## Films with (10-10) faces: calculated minimum direct gap, mean nearest-neighbour distance and ionisation energy

Calculations with r2SCAN in GPAW supply the minimum direct gap, mean nearest-neighbour distance and ionisation energy of the 9 films with (10-10) faces gathered in the following table.

| crystal | crystal structure | film | minimum direct gap (eV) | mean nearest-neighbour distance (Å) | ionisation energy (eV) |
|---|---|---|---|---|---|
| InN(10-10) | wurtzite | 6.1 Å | 0.8 | 2.067 | 5.26 |
| CdS(10-10) | NiAs type | 6.6 Å | 1.2 | 2.668 | 5.89 |
| GaAs(10-10) | wurtzite | 13.7 Å | 1.3 | 2.430 | 5.14 |
| AlAs(10-10) | wurtzite | 7.0 Å | 2.2 | 2.399 | 5.66 |
| AlP(10-10) | wurtzite | 10.0 Å | 2.4 | 2.319 | 5.93 |
| ZnSe(10-10) | wurtzite | 7.0 Å | 2.4 | 2.370 | 5.93 |
| MgTe(10-10) | wurtzite | 7.9 Å | 3.1 | 2.719 | 6.09 |
| MgS(10-10) | wurtzite | 10.5 Å | 3.9 | 2.389 | 6.58 |
| BeS(10-10) | wurtzite | 8.9 Å | 4.7 | 2.043 | 6.67 |

At the top of the range in minimum direct gap stands BeS(10-10) with 4.7 eV, while InN(10-10), with 0.8 eV, sits at the bottom. Crystals with a larger minimum direct gap mostly have a higher ionisation energy as well. One exception is GaAs(10-10): its minimum direct gap is larger than that of InN(10-10) (1.3 eV against 0.8 eV), yet its ionisation energy, 5.14 eV, is lower than that of InN(10-10), 5.26 eV. Splitting the table, the 3 crystals that contain sulfur average 3.3 eV in minimum direct gap, and the rest 2.0 eV.